Below are 6 films with (0001) faces with their work function and density of states near the Fermi level. All values were calculated with r2SCAN+D3(BJ) in GPAW. These calculations start from structures relaxed earlier with PBE.

```
crystal      crystal structure                    film  work function (eV)  DOS within 0.2 eV of the Fermi level (states/eV per atom)
Sn(0001)              P6_3/mmc        15.4 Å, H-capped                 4.6                                                      0.021
LiMg2(0001)           P6_3/mmc                  22.7 Å                 3.9                                                      0.420
Na(0001)                     –  8 Å, Na at the surface                 2.7                                                      0.751
K(0001)                      –   8 Å, K at the surface                 2.5                                                      0.728
Rb(0001)                     –  8 Å, Rb at the surface                 2.3                                                      0.718
Cs(0001)                   hcp                  17.6 Å                 2.0                                                      1.195
```

The work function is largest for Sn(0001), at 4.6 eV, and smallest for Cs(0001), at 2.0 eV. On the whole, crystals with a larger work function have a lower density of states near the Fermi level, though not without exceptions. Take Na(0001) and Rb(0001), which do not fit: the work function of Na(0001) is larger (2.7 eV, against 2.3 eV for Rb(0001)), whilst its density of states near the Fermi level is higher (0.751 states/eV per atom, against 0.718 states/eV per atom).